The table lists the minimum optical phonon frequency and density of 8 crystals that contain gallium, calculated with SCAN in VASP.

\begin{tabular}{lrrr}
\hline
crystal & structure & min. optical phonon at Γ (cm⁻¹) & density (g/cm³) \\
\hline
GaAlN2 & P4/mmm & 293.3 & 5.87 \\
Al2GaAsP2 & I-4m2 & 103.0 & 3.42 \\
GaB3P4 & P-43m & 214.8 & 3.46 \\
Ga2SbP & P-4m2 & 25.7 & 5.00 \\
GaInAs2 & P-4m2 & 60.8 & 5.45 \\
AlGaSbAs & P3m1 & 72.2 & 4.67 \\
TiGa & P4/mmm & 176.8 & 6.35 \\
GaAs & wurtzite & 30.9 & 5.28 \\
\hline
\end{tabular}

The largest and smallest values of minimum optical phonon frequency are found for GaAlN2 (293.3 cm⁻¹) and Ga2SbP (25.7 cm⁻¹) respectively. The minimum optical phonon frequency and the density show no clear relation in this table. Crystals that contain arsenic, 4 in total, average 66.7 cm⁻¹ in minimum optical phonon frequency, compared with 177.7 cm⁻¹ for the remaining ones.